Calculated minimum direct gaps for crystals that contain sulfur

For 14 crystals that contain sulfur we calculated the minimum direct gaps with r2SCANh, using VASP, and the results are collected in the table below. Each structure was first relaxed with PBE+D3(BJ), and these calculations started from the result. The mean atomic mass listed in the table is taken from the formula rather than from the calculations.

| crystal | mean atomic mass (u) | minimum direct gap (eV) |
|---|---|---|
| Al2SeS (R3m) | 41.2 | 3.41 |
| GaS (P6_3/mmc) | 50.9 | 2.65 |
| GaS (R-3m) | 50.9 | 2.43 |
| MoS2 (R3m) | 53.4 | 2.37 |
| SnS2 (Fd-3m) | 60.9 | 2.07 |
| SnS2 (CdI2 type) | 60.9 | 2.74 |
| SnS2 (P6_3mc) | 60.9 | 2.29 |
| Ga2SeS (R3m) | 62.6 | 2.03 |
| GeSn3Se3S5 (Pm) | 68.8 | 1.33 |
| SnSeS (P3m1) | 76.6 | 1.55 |
| PtSn3Se3S5 (Pm) | 79.0 | 1.43 |
| WS2 (R3m) | 82.7 | 2.52 |
| In2SeS (R3m) | 85.2 | 1.38 |
| W4Se5S3 (Pm) | 102.2 | 1.81 |

The minimum direct gap and the mean atomic mass broadly move in opposite directions: a larger minimum direct gap usually comes with a lower mean atomic mass. WS2 and SnS2 (Fd-3m) run against this tendency. Although the minimum direct gap of WS2 is larger, 2.52 eV as against 2.07 eV, its mean atomic mass (82.7 u) is higher than that of SnS2 (Fd-3m) (60.9 u). W4Se5S3 likewise breaks the pattern when set beside GeSn3Se3S5. With 1.81 eV, its minimum direct gap is larger than the 1.33 eV of GeSn3Se3S5, but its mean atomic mass (102.2 u) is higher than that of GeSn3Se3S5 (68.8 u). Taken as a group, the 7 crystals that contain selenium average 1.85 eV in minimum direct gap, against 2.44 eV for all other entries. Each step down the group decreases the minimum direct gap, as the series Al2SeS 3.41 eV, Ga2SeS 2.03 eV, In2SeS 1.38 eV shows. The largest minimum direct gap in the table belongs to Al2SeS, at 3.41 eV, while GeSn3Se3S5 has the smallest, at 1.33 eV.